For 9 crystals of space group R3m that contain sulfur, the shear modulus, maximum zone-centre phonon frequency without LO shift, mean nearest-neighbour distance and elastic constant C12 given below were calculated with PET-OMat-S, using UPET.

| crystal | shear modulus (GPa) | max. phonon at Γ, no LO shift (cm⁻¹) | mean nearest-neighbour distance (Å) | C12 (GPa) |
|---|---|---|---|---|
| Be3CdSe2S2 | 37.03 | 601.8 | 2.204 | 33 |
| Zn3Cd2Te2S3 | 19.52 | 304.9 | 2.518 | 35 |
| Cd5Hg3Se4S4 | 15.89 | 270.1 | 2.621 | 35 |
| Mg5TeSe2S2 | 15.58 | 374.5 | 2.542 | 36 |
| Zn2Cd3SeS4 | 20.97 | 306.0 | 2.482 | 38 |
| MgHg3SeS3 | 16.21 | 330.4 | 2.564 | 39 |
| MgCd3SeS3 | 17.37 | 341.5 | 2.547 | 41 |
| Mg5SeS4 | 17.80 | 395.7 | 2.477 | 43 |
| Ga2CS | 52.75 | 598.6 | 2.086 | 52 |

Of the crystals listed, Ga2CS has the highest shear modulus (52.75 GPa) and Mg5TeSe2S2 the lowest (15.58 GPa). The table shows a tendency for the shear modulus and the mean nearest-neighbour distance to vary in opposite directions. Contrary to this tendency, the mean nearest-neighbour distance of MgHg3SeS3 (2.564 Å) is larger than that of Mg5TeSe2S2 (2.542 Å), even though the shear modulus of MgHg3SeS3 (16.21 GPa) is higher than that of Mg5TeSe2S2 (15.58 GPa).